**Crystals that contain fluorine and their calculated Debye temperature, Poisson's ratio and density**

The following table contains Debye temperature, Poisson's ratio and density for 10 crystals that contain fluorine. The values were calculated with VASP at the PBEsol level.

| crystal | structure | elastic Debye temperature (K) | Poisson's ratio | density (g/cm³) |
|---|---|---|---|---|
| Mg4H7F | Amm2 | 691 | 0.24 | 1.677 |
| Sc3C2F | P-3m1 | 583 | 0.27 | 3.818 |
| SrCaF4 | P4/mmm | 421 | 0.30 | 3.850 |
| NaYF4 | R-3m | 410 | 0.25 | 3.785 |
| LaCN2F | Cmcm | 403 | 0.33 | 5.093 |
| K2NaRhF6 | Fm-3m | 351 | 0.28 | 3.635 |
| K4BrF3 | Pm-3m | 258 | 0.27 | 2.485 |
| Sn3PbF8 | Pm-3m | 256 | 0.37 | 6.025 |
| RbClF2 | R-3m | 214 | 0.29 | 3.480 |
| Cs3HF2 | Immm | 164 | 0.28 | 4.406 |

Crystals with a higher density tend to have a higher Poisson's ratio as well. Against this trend, the Poisson's ratio of Sc3C2F (0.27) is lower than that of RbClF2 (0.29), even though the density of Sc3C2F (3.818 g/cm³) is higher than that of RbClF2 (3.480 g/cm³).